Debye temperature and elastic constant C33 across crystals that contain nitrogen, computed values

For 9 crystals that contain nitrogen we computed the Debye temperature and elastic constant C33 with PET-MAD-S 1.6 in UPET, and the results are collected in the table.

\begin{tabular}{lrr}
\hline
crystal & elastic Debye temperature (K) & C33 (GPa) \\
\hline
AlGa2As2N (P3m1) & 370 & 203.1 \\
Zr5SiN8 (R-3m) & 558 & 321.4 \\
Y2Sc3N5 (I4/mmm) & 741 & 348.3 \\
Zr2RuN (P6\_3/mmc) & 436 & 367.6 \\
Ru3WN4 (P-3m1) & 372 & 409.3 \\
AlGa4BN6 (P3m1) & 580 & 477.8 \\
TaNb2CN2 (P-6m2) & 649 & 713.9 \\
AlWN2 (R-3m) & 737 & 723.2 \\
TaV2N3 (R32) & 785 & 798.3 \\
\hline
\end{tabular}

The Debye temperature spans the range from 370 K for AlGa2As2N to 785 K for TaV2N3. If you compare two crystals from the table, the one with the higher Debye temperature usually also has the higher elastic constant C33. Compare Y2Sc3N5 with AlGa4BN6. Although Y2Sc3N5 has a higher Debye temperature (741 K versus 580 K), its elastic constant C33 is lower (348.3 GPa versus 477.8 GPa). Likewise, Zr5SiN8 has a higher Debye temperature than Ru3WN4 (558 K and 372 K), whereas its elastic constant C33, 321.4 GPa, is lower than the 409.3 GPa of Ru3WN4. For Y2Sc3N5 the Debye temperature is 741 K, for AlWN2 it is 737 K, almost the same. Their elastic constant C33, on the other hand, is 348.3 GPa and 723.2 GPa.